### Table of effective hole mass, density and effective electron mass for crystals that contain sodium

Calculations with PBEsol, performed in VASP 6.6.1, provide the effective hole mass, density and effective electron mass of the 9 crystals that contain sodium tabulated below.

| crystal | hole mass (mₑ) | density (g/cm³) | electron mass (mₑ) |
|---|---|---|---|
| NaLiS2 (P-6m2) | 1.45 | 2.058 | 0.5 |
| NaTlI2 (P4/mmm) | 0.57 | 5.945 | 0.4 |
| NaBr (rock salt) | 0.94 | 3.302 | 0.3 |
| Na2SrGeS4 (I-42m) | 1.23 | 2.942 | 0.5 |
| NaHfCu3Se4 (P-43m) | 0.67 | 5.698 | 0.3 |
| Na2SnPbI6 (P4/mmm) | 0.05 | 4.024 | 0.1 |
| BaNa4S2Br2 (P4/mmm) | 1.39 | 2.688 | 0.3 |
| NaBO2 (P2_1/c) | 2.89 | 2.081 | 0.6 |
| Rb2NaBiF6 (P4/mmm) | 0.53 | 4.484 | 0.5 |

The density ranges from 2.058 g/cm³ for NaLiS2 to 5.945 g/cm³ for NaTlI2. Ordering the crystals by density shows that the effective hole mass mostly runs the other way. Those with a higher density usually have a smaller effective hole mass. Against this tendency, NaTlI2 has a higher density than Na2SnPbI6 (5.945 g/cm³ and 4.024 g/cm³) but a larger effective hole mass (0.57 mₑ and 0.05 mₑ). Averaged over the 3 crystals that contain sulfur, the density is 2.563 g/cm³. The average for the other crystals is 4.256 g/cm³. A similar density does not imply a similar effective hole mass. For NaLiS2 and NaBO2, the density is 2.058 g/cm³ and 2.081 g/cm³, respectively, while the effective hole mass is 1.45 mₑ and 2.89 mₑ. Calculations of this kind do not show whether all of these crystals can be made. Some of them exist only on paper.